Table of substitution energy and change in volume per atom for lead-doped crystals

Listed here are 10 lead-doped crystals with their substitution energy and change in volume per atom. I obtained every value from PET-MAD-S 1.6 calculations run in UPET.

| crystal | crystal structure | defect | substitution energy (eV) | change in volume (%) |
|---|---|---|---|---|
| TaNbC2 | Pmma | Pb-doped, cell of 32 atoms | 7.132 | 2.227 |
| Sc3In2N5 | C2/m | Pb-doped, cell of 30 atoms | 6.833 | 2.039 |
| NbMoN2 | P6_3/mmc | Pb-doped, cell of 32 atoms | 5.098 | 3.327 |
| YAl4GaN6 | Cm | Pb-doped, cell of 24 atoms | 4.920 | 4.432 |
| NaLiAg2Cl4 | Pmm2 | Pb-doped, cell of 32 atoms | 2.707 | 3.922 |
| ScAl2GaS6 | R3 | Pb-doped, cell of 30 atoms | 2.433 | 10.937 |
| Ti3Ga | P6_3/mmc | Pb-doped, cell of 24 atoms | 1.238 | 2.642 |
| CaBe2Ge2 | P4/nmm | Pb-doped, cell of 30 atoms | 1.195 | 3.033 |
| AlAgSe2 | I2_12_12_1 | Pb-doped, −1.5% biaxial strain in the (100) plane, cell of 32 atoms | 0.729 | 2.380 |
| Ga4SbAs2N | Pmm2 | Pb-doped, cell of 32 atoms | -0.026 | 2.804 |

At the top end of change in volume per atom is Pb-doped ScAl2GaS6 with 10.937 %. At the bottom end is Pb-doped Sc3In2N5 with 2.039 %. In this set, knowing the substitution energy of a crystal tells little about its change in volume per atom. Averaged over the 3 crystals that contain aluminium, the change in volume per atom is 5.916 %. For the rest it is 2.856 %.